**Crystals of the NiAs type: lattice parameter a and formation energy**

The table lists the lattice parameter a and formation energy of 9 crystals of the NiAs type, which we calculate with LDA in Quantum ESPRESSO 7.5.

| crystal | a (Å) | formation energy (eV/atom) |
|---|---|---|
| SiC | 2.83 | 0.442 |
| BP | 3.02 | 0.706 |
| CrP | 3.02 | -0.628 |
| MoP | 3.18 | -0.725 |
| CoSi | 3.31 | -0.481 |
| MgS | 3.60 | -1.571 |
| NiSe | 3.62 | -0.298 |
| GaSi | 3.78 | 0.299 |
| CdSe | 3.95 | -0.413 |

We find no clear link between the formation energy and the lattice parameter a in this set. Averaged over the 3 crystals that contain phosphorus, the lattice parameter a comes to 3.07 Å, against 3.52 Å for the rest.